Crystals of space group I4/mmm that contain aluminium and their calculated density and volume per atom

Calculations with RPBE in GPAW provide the density and volume per atom of the 8 crystals of space group I4/mmm that contain aluminium compiled below. The mean atomic mass requires no calculation, since it is fixed by the chemical formula.

```
crystal  mean atomic mass (u)  density (g/cm³)  volume per atom (Å³)
LaAl4                   49.37            3.754                  21.8
Cr2Al                   43.66            5.627                  12.9
TaAl3                   65.47            6.683                  16.3
VAl3                    32.97            3.624                  15.1
HfAl3                   64.86            6.071                  17.7
CeAl4                   49.61            3.926                  21.0
LiAl3                   21.97            2.171                  16.8
Al                      26.98            2.661                  16.8
```

With 6.683 g/cm³, TaAl3 shows the highest density of the crystals listed, whereas LiAl3 shows the lowest density, 2.171 g/cm³. For the majority of entries, a higher density is accompanied by a higher mean atomic mass. Cr2Al and LaAl4 depart from this tendency. Cr2Al has the higher density (5.627 g/cm³ against 3.754 g/cm³), yet its mean atomic mass (43.66 u) is lower than that of LaAl4 (49.37 u). That LaAl4 is less dense than Cr2Al despite its heavier atoms is explained by the room its atoms occupy: the volume per atom is 21.8 Å³, compared with 12.9 Å³.